The following table collects densities of states near the Fermi level for 11 crystals of two elements. These are calculated values, obtained with AM05 using Quantum ESPRESSO 7.5. The crystal structures were relaxed beforehand with PBEsol, a different method from the one used for these values. The mean atomic mass in the table is not a result of the calculations. It follows directly from the formula.

| crystal | DOS within 0.2 eV of the Fermi level (states/eV per atom) | mean atomic mass (u) |
|---|---|---|
| HfS (WC type) | 0.071 | 105 |
| NbO2 (I4_1/amd) | 0.246 | 42 |
| NiGe (Pnma) | 0.300 | 66 |
| GaP (WC type) | 0.401 | 50 |
| CoP (Pnma) | 0.511 | 45 |
| CsSi (Cmcm) | 0.580 | 80 |
| Co2Pd (P-6m2) | 0.964 | 75 |
| HfZn2 (cubic Laves) | 1.140 | 103 |
| Fe2Pd (P-6m2) | 1.620 | 73 |
| Ni3Ag2 (R-3m) | 1.873 | 78 |
| Ni2Pd (P-6m2) | 1.956 | 75 |

Among the crystals in the table, Ni2Pd has the highest density of states near the Fermi level (1.956 states/eV per atom), and HfS has the lowest density of states near the Fermi level (0.071 states/eV per atom). If we compare the mean atomic mass with the density of states near the Fermi level, no clear pattern appears in this set of crystals.

Among the crystals, 3 contain palladium. Their mean density of states near the Fermi level is 1.513 states/eV per atom, against 0.640 states/eV per atom for the other crystals. A similar mean atomic mass does not mean a similar density of states near the Fermi level. HfS (105 u) and HfZn2 (103 u) show this, with densities of states near the Fermi level of 0.071 states/eV per atom and 1.140 states/eV per atom.